**Crystals that contain sulfur: Debye temperature and volume per atom**

Listed here are 12 crystals that contain sulfur with their Debye temperature and volume per atom, as calculated with PET-OMat-S in UPET 0.3.1.

<table>
<tr><th>crystal</th><th>elastic Debye temperature (K)</th><th>volume per atom (Å³)</th></tr>
<tr><td>Cd3CoSe2S2 (Amm2)</td><td>213</td><td>25.75</td></tr>
<tr><td>MgS (zinc blende)</td><td>365</td><td>23.10</td></tr>
<tr><td>Al8SiCS2N4 (Amm2)</td><td>684</td><td>14.06</td></tr>
<tr><td>Sn5Te4S (I4/mmm)</td><td>198</td><td>31.40</td></tr>
<tr><td>Hg5Se3S2 (I-4m2)</td><td>155</td><td>29.26</td></tr>
<tr><td>CdAg2HgAs2S6 (P1)</td><td>186</td><td>23.62</td></tr>
<tr><td>Mg2Cu4Te3S3 (P3m1)</td><td>175</td><td>23.25</td></tr>
<tr><td>Zn3InSe3S (P4/mmm)</td><td>287</td><td>20.30</td></tr>
<tr><td>Zn5Te2S3 (R3m)</td><td>268</td><td>23.82</td></tr>
<tr><td>Hg5SeS4 (Cm)</td><td>166</td><td>27.72</td></tr>
<tr><td>AlInS3 (R3c)</td><td>363</td><td>19.93</td></tr>
<tr><td>Cd2HgTe2S (P3m1)</td><td>160</td><td>32.97</td></tr>
</table>

A larger volume per atom mostly goes with a lower Debye temperature in this table. The tendency does not hold for Cd3CoSe2S2 and Mg2Cu4Te3S3: with 25.75 Å³ the volume per atom of Cd3CoSe2S2 is larger than the 23.25 Å³ of Mg2Cu4Te3S3, while the Debye temperature of Cd3CoSe2S2, 213 K, is higher than that of Mg2Cu4Te3S3, 175 K. Sn5Te4S and Hg5SeS4 depart from the tendency as well. Although Sn5Te4S has the larger volume per atom of the two (31.40 Å³ versus 27.72 Å³), its Debye temperature (198 K) is higher than that of Hg5SeS4 (166 K). I compared the 4 crystals that contain mercury with the remainder. Their mean Debye temperature is 167 K, that of the others 319 K. I find the highest Debye temperature for Al8SiCS2N4 and the lowest for Hg5Se3S2, at 684 K and 155 K respectively.